This table gives the formation energy, density, bulk modulus and Young's modulus for 11 crystals of space group Amm2. The values come from calculations with PET-OMAD-S, done in UPET.

| crystal | formation energy (eV/atom) | density (g/cm³) | bulk modulus (GPa) | Young's modulus (GPa) |
|---|---|---|---|---|
| NaAgCl2 | -1.08 | 3.8 | 32.6 | 20.28 |
| ZnSnAs2 | -0.11 | 5.5 | 55.9 | 69.09 |
| Sc2Zn2CdPd | -0.48 | 7.0 | 99.0 | 111.31 |
| Ti3Ta3Si4 | -0.80 | 8.8 | 173.4 | 277.78 |
| Sc6AlGa3N10 | -1.37 | 5.1 | 211.2 | 369.56 |
| Nb6B3C | -0.61 | 8.2 | 230.1 | 375.02 |
| ZrHf4NbC2N4 | -1.56 | 11.7 | 252.9 | 390.95 |
| Nb3CN2 | -0.94 | 7.7 | 270.6 | 369.31 |
| TaNbV4N6 | -1.28 | 8.6 | 313.7 | 469.57 |
| TiW2CN2 | -0.61 | 12.6 | 319.8 | 461.56 |
| NbW2CN2 | -0.52 | 13.3 | 342.1 | 467.51 |

Of all crystals in the table, NbW2CN2 has the highest density, at 13.3 g/cm³. The lowest density belongs to NaAgCl2, at 3.8 g/cm³. Crystals with a higher bulk modulus mostly have a higher density as well. There are exceptions. Nb3CN2 and Ti3Ta3Si4 go against this tendency. The bulk modulus of Nb3CN2 is higher, 270.6 GPa against 173.4 GPa. Yet its density is lower, 7.7 g/cm³ against 8.8 g/cm³. Sc6AlGa3N10 and Sc2Zn2CdPd also depart from the trend. With 211.2 GPa, Sc6AlGa3N10 has a higher bulk modulus than Sc2Zn2CdPd, which has 99.0 GPa. The density of Sc6AlGa3N10 (5.1 g/cm³) is still lower than the density of Sc2Zn2CdPd (7.0 g/cm³).